# Values of substitution energy and change in volume per atom in a set of point defects in crystals that contain aluminium

For 7 point defects in crystals that contain aluminium, the substitution energy and change in volume per atom were calculated with SevenNet-l3i5 using SevenNet 0.13.0, and the results are collected below.

```
crystal,crystal structure,defect,substitution energy (eV),change in volume (%)
AlGa2Sb3,P3m1,"Be-doped, cell of 24 atoms",0.52,-3.32
AlGaInP3,P3m1,"Mg-doped, +1% biaxial strain in the (0001) plane, cell of 24 atoms",-0.47,-0.43
ScAlIn2O6,R3,"Ti-doped, cell of 40 atoms",1.34,-0.39
Al4AsP3,R3m,"Ga-doped, cell of 32 atoms",0.45,-0.01
AlIn2N3,P3m1,"C-doped, cell of 36 atoms",2.86,0.15
Al4In3As2P5,Cm,"Ge-doped, cell of 28 atoms",0.90,0.30
AlIn3N4,P-43m,"Fe-doped, cell of 32 atoms",3.81,0.75
```

The largest change in volume per atom in the table belongs to Fe-doped AlIn3N4 (0.75 %), the smallest change in volume per atom to Be-doped AlGa2Sb3 (-3.32 %). The change in volume per atom is usually larger where the substitution energy is higher. Compared with Mg-doped AlGaInP3, Be-doped AlGa2Sb3 has a higher substitution energy (0.52 eV versus -0.47 eV) and yet a smaller change in volume per atom (-3.32 % versus -0.43 %). Only neutral defects are considered, and the pure elements serve as the reservoir for exchanged atoms.